In the following table, 6 crystals that contain copper are compared by their volume per atom, density of states near the Fermi level and density, each value calculated with r2SCAN in GPAW.

```
crystal     structure  volume per atom (Å³)  DOS within 0.2 eV of the Fermi level (states/eV per atom)  density (g/cm³)
Cu3BiS4         P-43m                  20.4                                                       0.58            5.376
Cu2AuSb         F-43m                  16.8                                                       0.40           11.019
CuAuPt4Sn2       Amm2                  16.5                                                       0.33           16.039
CuPt          WC type                  13.8                                                       0.39           15.617
AlCuPt           Imma                  13.5                                                       0.37           11.707
Al2CuRu          Cmme                  13.3                                                       0.46            6.843
```

On the whole, a higher density goes with a lower density of states near the Fermi level in this table. Against this trend, CuPt has a higher density than AlCuPt (15.617 g/cm³ and 11.707 g/cm³), but a density of states near the Fermi level that is higher, 0.39 states/eV per atom as opposed to 0.37 states/eV per atom. At one end of the range lies Cu3BiS4, with a density of states near the Fermi level of 0.58 states/eV per atom. At the other lies CuAuPt4Sn2, with 0.33 states/eV per atom.